# Data set on films with (11-20) faces, with density of states near the Fermi level and work function

PBEsol calculations in VASP 6.6.1 gave the density of states near the Fermi level and work function listed here for 8 films with (11-20) faces. These calculations used structures relaxed previously with LDA.

| crystal | crystal structure | film | DOS within 0.2 eV of the Fermi level (states/eV per atom) | work function (eV) |
|---|---|---|---|---|
| InTl3Pb2(11-20) | – | 10 Å, In at the surface | 0.496 | 3.88 |
| Tl3CdPb2(11-20) | – | 10 Å, Cd at the surface | 0.591 | 3.90 |
| Tl3SnPb2(11-20) | – | 10 Å, Sn at the surface | 0.441 | 3.93 |
| TaNbC2(11-20) | P-6m2 | 11.0 Å | 0.320 | 3.98 |
| TiWCN(11-20) | P3m1 | 8.6 Å | 0.669 | 4.25 |
| GeSn(11-20) | NiAs type | 9.7 Å | 0.532 | 4.39 |
| MoP(11-20) | WC type | 8.0 Å | 0.911 | 4.55 |
| Co2Pd(11-20) | CdI2 type | 3.8 Å | 1.133 | 4.67 |

A tendency showed between density of states near the Fermi level and work function: the two mostly rose together. InTl3Pb2(11-20) and TaNbC2(11-20) did not fit the tendency. InTl3Pb2(11-20) had the higher density of states near the Fermi level, 0.496 states/eV per atom against 0.320 states/eV per atom, and still the smaller work function, 3.88 eV against 3.98 eV. At the top of the range in work function stood Co2Pd(11-20) with 4.67 eV, and at the bottom InTl3Pb2(11-20) with 3.88 eV.